Overview of density of states near the Fermi level, work function and net spin moment per atom in films with (11-20) faces

The table lists the density of states near the Fermi level, work function and net spin moment per atom of 11 films with (11-20) faces, calculated with PBE in the unnamed plane-wave code.

```
crystal           crystal structure                   film  DOS within 0.2 eV of the Fermi level (states/eV per atom)  work function (eV)  net moment per atom (μB)
TiWCN(11-20)                   P3m1                  4.4 Å                                                        0.7                 4.0                     0.000
CoAg(11-20)                    R-3m                  6.8 Å                                                        1.1                 4.3                     0.893
Co2Ni3Cu2(11-20)                R3m                  3.7 Å                                                        1.3                 4.5                     0.851
CoW(11-20)                  WC type                  4.0 Å                                                        1.1                 4.2                     0.685
FePd(11-20)                    R-3m                  9.5 Å                                                        0.9                 4.4                     1.642
Ni2Pd(11-20)                  P-3m1                  6.6 Å                                                        1.8                 4.6                     0.591
FeCo(11-20)                    R-3m                  8.9 Å                                                        1.2                 4.2                     2.205
Ni2Cu5(11-20)                  R-3m                  3.8 Å                                                        0.7                 4.4                     0.149
Ta3V2N5(11-20)                    –  7 Å, V at the surface                                                        0.3                 4.0                     0.340
FeNi4Pt2(11-20)                R-3m                  5.3 Å                                                        1.7                 4.7                     0.944
Fe5Ni(11-20)                   R-3m                  3.9 Å                                                        1.1                 4.4                     2.533
```

Of the crystals listed, 5 contain nickel. Their mean work function is 4.5 eV, while the others average 4.2 eV. The density of states near the Fermi level mostly increases along with the work function, with some exceptions. FePd(11-20) is an exception to this: its work function is larger than that of FeCo(11-20) (4.4 eV against 4.2 eV), yet its density of states near the Fermi level is lower (0.9 states/eV per atom against 1.2 states/eV per atom).